**Calculated volume per atom and density, crystals that contain indium**

This entry records the volume per atom and density of 14 crystals that contain indium. The values came from PBE calculations run in VASP 6.6.1. The mean atomic mass in the table was not calculated in these runs. It follows from the formula.

| crystal | volume per atom (Å³) | mean atomic mass (u) | density (g/cm³) |
|---|---|---|---|
| Sc2InN3 (P-3m1) | 12.0 | 41 | 5.67 |
| Mn2InBiO6 (R3) | 12.1 | 53 | 7.28 |
| Ti2InN (P6_3/mmc) | 14.5 | 56 | 6.41 |
| AlGaIn2As2N2 (Pm) | 19.2 | 63 | 5.44 |
| MnIn4 (Im-3m) | 24.3 | 103 | 7.04 |
| Al4In3As3P4 (R3m) | 24.3 | 57 | 3.91 |
| LiInTeSe (P3m1) | 24.9 | 82 | 5.46 |
| Ga3In4As5P2 (R3m) | 26.2 | 79 | 5.00 |
| InP (wurtzite) | 26.4 | 73 | 4.58 |
| SmLuIn2 (Heusler) | 27.5 | 139 | 8.39 |
| AlInSbAs (P3m1) | 29.9 | 85 | 4.71 |
| GaInTe2 (I222) | 31.2 | 110 | 5.85 |
| Ga5In3Sb8 (P3m1) | 32.5 | 104 | 5.33 |
| In8Sb5As3 (Pm) | 33.8 | 110 | 5.38 |

A higher mean atomic mass tended to go with a larger volume per atom in this table. MnIn4 and InP were one exception. Although MnIn4 had the higher mean atomic mass (103 u, against 73 u for InP), its volume per atom of 24.3 Å³ was smaller than the 26.4 Å³ of InP. Similar mean atomic mass did not mean similar volume per atom here. For Ti2InN and Al4In3As3P4 the mean atomic mass was 56 u and 57 u, while the volume per atom was 14.5 Å³ and 24.3 Å³.